We tabulate the effective electron mass and band gap for 12 crystals of two elements. Every entry was calculated. The method is r2SCAN+D4, and the program is VASP 6.6.1.

```
crystal     structure  electron mass (mₑ)  band gap (eV)
GaAs         wurtzite                0.06            1.0
GaN       zinc blende                0.18            2.2
GaN          wurtzite                0.19            2.4
BiCl             C2/m                0.22            0.7
BiBr             C2/m                0.22            0.9
KI          rock salt                0.34            4.6
Rb2S     antifluorite                0.36            2.4
MgO         rock salt                0.37            5.8
KCl         rock salt                0.45            5.9
SiO2           P6_222                0.53            6.3
Bi2O3           Fd-3m                0.54            2.8
P2O3            Fd-3m                2.69            4.6
```

Crystals with a larger effective electron mass mostly have a larger band gap as well. This is a tendency, not a strict rule. Bi2O3 and MgO go against this tendency. Bi2O3 has the larger effective electron mass, 0.54 mₑ against 0.37 mₑ. Yet its band gap is smaller, 2.8 eV against 5.8 eV. P2O3 has the largest effective electron mass in the table, at 2.69 mₑ. GaAs has the smallest, at 0.06 mₑ.